Calculated gap between filled and empty levels and change in volume per atom for point defects in crystals that contain oxygen

This brief collects calculated values of gap between filled and empty levels and change in volume per atom for 16 point defects in crystals that contain oxygen. All calculations were done with PBEsol in the unnamed code.

| crystal | crystal structure | defect | gap between filled and empty levels (eV) | change in volume (%) |
|---|---|---|---|---|
| MgSiO3 | Cmcm | Bi-doped, cell of 30 atoms | 0.0 | 24.882 |
| Sr2TiO4 | I4/mmm | P-doped, cell of 35 atoms | 0.5 | 5.640 |
| MgBi2O6 | P4_2/mnm | Cl-doped, cell of 36 atoms | 0.0 | 3.984 |
| Y2O3 | C2/m | Ge-doped, cell of 45 atoms | 0.3 | 3.035 |
| Mg2ZnO3 | P-3m1 | In-doped, cell of 54 atoms | 0.0 | 2.459 |
| MgZn6CdO8 | Cm | F-doped, cell of 32 atoms | 0.0 | 2.058 |
| BaSrTi2O6 | Pmm2 | 16.7% F | 0.0 | 1.793 |
| InCuO2 | R-3m | Hg-doped, cell of 28 atoms | 0.0 | 1.544 |
| TiO2 | I4_1/amd | 25% Pd | 1.1 | 1.158 |
| GaAgO2 | Pna2_1 | Ge-doped, cell of 32 atoms | 0.0 | 0.730 |
| BaO | NiAs type | Rb-doped, cell of 36 atoms | 0.0 | 0.290 |
| InGaZnO4 | R3m | Fe-doped, cell of 49 atoms | 0.3 | 0.192 |
| Ba2ZrTiO6 | P4mm | F-doped, cell of 40 atoms | 0.0 | −0.067 |
| SrSc2O4 | Cmcm | La-doped, cell of 42 atoms | 0.0 | −0.134 |
| LaLuY2O6 | Pm | Al-doped, cell of 30 atoms | 3.9 | −0.271 |
| CdSnO3 | Pnma | Ga-doped, cell of 40 atoms | 0.0 | −1.244 |

Across these entries, the change in volume per atom and the gap between filled and empty levels vary without an evident pattern between them. The 4 crystals that contain magnesium have a mean change in volume per atom of 8.346 %, while the others have a mean of 1.055 %.